### Calculated effective hole mass, effective electron mass and formation energy of crystals that contain sulfur

The effective hole mass, effective electron mass and formation energy given below for 11 crystals that contain sulfur were obtained from SCAN calculations performed with GPAW 26.7.0.

```
crystal             hole mass (mₑ)  electron mass (mₑ)  formation energy (eV/atom)
Zn4Te2SeS (P-42m)            0.250                0.14                       -0.64
Zn2Cd2SeS3 (P3m1)            0.387                0.15                       -0.82
Zn4TeSeS2 (P-42m)            0.297                0.16                       -0.76
Zn4SeS3 (P-43m)              0.361                0.18                       -0.93
MgPb2SeS2 (I4/mmm)           0.399                0.28                       -0.87
MgSn2SeS2 (I4/mmm)           0.199                0.30                       -0.74
NaGaS2 (I-42d)               0.677                0.31                       -1.13
Zn2Be2SeS3 (P3m1)            0.435                0.39                       -1.00
ZnBeS2 (P-4m2)               0.454                0.40                       -1.10
LiGaS2 (R-3m)                0.579                0.45                       -1.04
Y2Se2S (P-6m2)               0.321                0.81                       -1.99
```

As a rule, though not in every case, the effective hole mass is smaller for crystals whose formation energy is higher. The trend does not hold for Zn2Be2SeS3 and Y2Se2S. The formation energy is higher for Zn2Be2SeS3 (-1.00 eV/atom) than for Y2Se2S (-1.99 eV/atom), but the effective hole mass of Zn2Be2SeS3, 0.435 mₑ, is larger than the 0.321 mₑ of Y2Se2S.

The effective hole mass ranges from 0.199 mₑ for MgSn2SeS2 to 0.677 mₑ for NaGaS2. A mean effective hole mass of 0.331 mₑ is found for the 8 crystals that contain selenium, and a mean of 0.570 mₑ for all others.